# Extinction coefficient at 193 nm, refractive index at 193 nm and refractive index at 589 nm of crystals that contain oxygen

The following table holds calculated values. It gives the extinction coefficient at 193 nm, refractive index at 193 nm and refractive index at 589 nm for 8 crystals that contain oxygen. The calculations used TM in VASP.

```
crystal,structure,extinction coefficient at 193 nm,refractive index at 193 nm,refractive index at 589 nm
GeSnO3,cubic perovskite,1.24,0.7,3.072
TiGeO3,cubic perovskite,2.24,1.4,3.640
HfGeO3,cubic perovskite,1.49,1.4,3.406
ZrGeO3,cubic perovskite,1.54,1.4,3.462
GeSiO3,cubic perovskite,1.68,1.9,2.871
Ca2ZrTiO6,P4/mmm,1.68,2.1,2.450
ZrTiPb2O6,P4/mmm,2.01,2.3,3.030
Sr2ZrTiO6,P4/mmm,1.24,2.4,2.465
```

The table shows a tendency. The refractive index at 589 nm mostly falls as the refractive index at 193 nm grows. TiGeO3 and GeSnO3 go against this tendency. The refractive index at 193 nm of TiGeO3 is higher, at 1.4 against 0.7. Yet its refractive index at 589 nm is higher, at 3.640 against 3.072.